Using the unnamed code and PBEsol, the maximum atomic spin moment, substitution energy, gap between filled and empty levels and change in volume per atom were calculated for 11 nitrogen-doped crystals. The results are tabulated below.

| crystal | crystal structure | defect | max. spin moment of an atom (μB) | substitution energy (eV) | gap between filled and empty levels (eV) | change in volume (%) |
|---|---|---|---|---|---|---|
| Al3GaO6 | Cm | N-doped, cell of 30 atoms | 0.56 | 5.04 | 1.1 | 0.892 |
| TaNbO5 | P2/m | N-doped, cell of 28 atoms | 0.55 | 4.92 | 0.9 | 0.651 |
| SnO2 | P4_2/mnm | N-doped, cell of 48 atoms | 0.67 | 4.58 | 0.9 | 0.500 |
| HfGeO4 | I4_1/a | N-doped, cell of 24 atoms | 0.52 | 4.82 | 0.8 | 0.836 |
| BaTiO3 | R3m | N-doped, cell of 35 atoms | 0.52 | 5.17 | 0.4 | 0.740 |
| Ba2LaTaO6 | R-3 | N-doped, cell of 30 atoms | 0.61 | 5.38 | 0.3 | 0.529 |
| KNaTa2O6 | P4/mmm | N-doped, cell of 40 atoms | 0.52 | 5.24 | 0.3 | 0.415 |
| Ca2PtO4 | Pbam | N-doped, cell of 28 atoms | 0.42 | 3.18 | 0.2 | 0.110 |
| MgVO3 | Cmcm | N-doped, cell of 40 atoms | 0.75 | 3.15 | 0.1 | 0.014 |
| ThO2 | I4/mmm | N-doped, −2% biaxial strain in the (001) plane, cell of 24 atoms | 0.53 | 5.77 | 0.0 | 0.416 |
| MgZnO2 | R-3m | N-doped, cell of 28 atoms | 0.37 | 5.11 | 0.0 | 0.466 |

The highest substitution energy in the table belongs to N-doped ThO2 (5.77 eV), and the lowest to N-doped MgVO3 (3.15 eV). In this set of crystals, the substitution energy shows no clear dependence on the gap between filled and empty levels.

Only neutral defects are treated, and the energies assume that atoms are exchanged with the pure elements.